I computed the band gaps for 10 crystals that contain hafnium with PBEsol, using SIESTA, and collect the results in the following table. All structures were first relaxed with r2SCAN, and I used them as they were. I did not calculate the mean atomic mass. It is fixed by the chemical formula alone.

```
crystal     structure  mean atomic mass (u)  band gap (eV)
HfTi2TaSi4       Pmmm                  70.9            0.0
ZrHf2CN2         I4mm                  81.4            0.0
HfTa3Si2         Fmm2                 129.6            0.0
Hf2TaNbN4        P3m1                  85.9            0.0
HfSiO4           R-3m                  45.1            1.6
HfSnO4           Cmmm                  60.2            2.1
Hf2TiGeO8          P2                  50.5            3.0
ZrHf2O6          Immm                  60.5            3.4
ZrHfO4           C2/m                  55.6            4.0
HfSiGeO6           P2                  41.7            4.5
```

The mean atomic mass and the band gap tend to move in opposite directions: where the mean atomic mass is higher, the band gap is mostly smaller. The tendency does not hold for ZrHf2O6 and HfSiO4: although the mean atomic mass of ZrHf2O6 (60.5 u) is higher than that of HfSiO4 (45.1 u), the band gap of ZrHf2O6 (3.4 eV) is larger than that of HfSiO4 (1.6 eV). Split into two groups, the table gives a mean band gap of 3.1 eV for the 6 crystals that contain oxygen and 0.0 eV for all others.

PBEsol usually underestimates band gaps compared with measurement.